Here are 11 films that contain indium with their mean nearest-neighbour distance and surface energy. Every value was computed with PET-MAD-S 1.6, and the runs were done in UPET.

| crystal | crystal structure | film | mean nearest-neighbour distance (Å) | surface energy (J/m²) |
|---|---|---|---|---|
| InPb(11-20) | R-3m | 14.0 Å | 3.25 | 0.377 |
| InPt3(111) | Cu3Au type | 11.5 Å | 2.80 | 1.402 |
| Ga2InSb2As(11-20) | P3m1 | 6.5 Å | 2.59 | 0.503 |
| Sc3InN4(11-20) | R-3m | 6.4 Å | 2.08 | 2.470 |
| AlGaInAs3(010) | Imm2 | 8.3 Å | 2.48 | 0.673 |
| GaIn2As3(11-20) | P3m1 | 8.4 Å | 2.53 | 0.553 |
| Ga2InN3(100) | Cmc2_1 | 9.9 Å | 1.93 | 1.769 |
| GaIn2As2P(010) | Cm | 6.2 Å | 2.46 | 0.692 |
| AlInCu(110) | Fmmm | 8.8 Å | 2.52 | 0.764 |
| Ga2InAs3(11-20) | P3m1 | 8.2 Å | 2.47 | 0.582 |
| AgInTe2(110) | I-42d | 9.3 Å | 2.75 | 0.294 |

At the top of the range, the mean nearest-neighbour distance of InPb(11-20) is largest, at 3.25 Å. At the bottom sits Ga2InN3(100), with 1.93 Å. Sorting the table by surface energy shows that the mean nearest-neighbour distance mostly goes the other way, so a higher surface energy tends to go with a smaller mean nearest-neighbour distance. Not every crystal fits, though. InPt3(111) has a surface energy of 1.402 J/m² against 0.582 J/m² for Ga2InAs3(11-20), but its mean nearest-neighbour distance, at 2.80 Å, is larger than the 2.47 Å of Ga2InAs3(11-20).